I ran PET-OMat-S calculations in UPET 0.3.1 for 7 films with (11-20) faces, and the table gives the mean nearest-neighbour distance and surface energy that came out of them.

```
crystal,crystal structure,film,mean nearest-neighbour distance (Å),surface energy (J/m²)
CsKBr2(11-20),R-3m,7.5 Å,3.376,0.171
Pb5SeS4(11-20),R-3m,8.4 Å,2.773,0.242
Al2GaAs2P(11-20),P3m1,7.9 Å,2.405,0.689
Ni2BiAs(11-20),P-6m2,7.6 Å,2.445,0.746
CaSi2(11-20),R-3m,5.8 Å,2.565,0.752
CoAg(11-20),R-3m,4.1 Å,2.504,1.206
Zr2CN(11-20),R-3m,8.2 Å,2.204,2.729
```

The highest surface energy in the table belongs to Zr2CN(11-20), at 2.729 J/m², and the lowest to CsKBr2(11-20), at 0.171 J/m². Crystals with a higher surface energy mostly have a smaller mean nearest-neighbour distance. The tendency does not hold for CaSi2(11-20) and Al2GaAs2P(11-20). The surface energy of CaSi2(11-20) is 0.752 J/m² and that of Al2GaAs2P(11-20) is 0.689 J/m², but the mean nearest-neighbour distance of CaSi2(11-20), 2.565 Å, is larger than the 2.405 Å of Al2GaAs2P(11-20).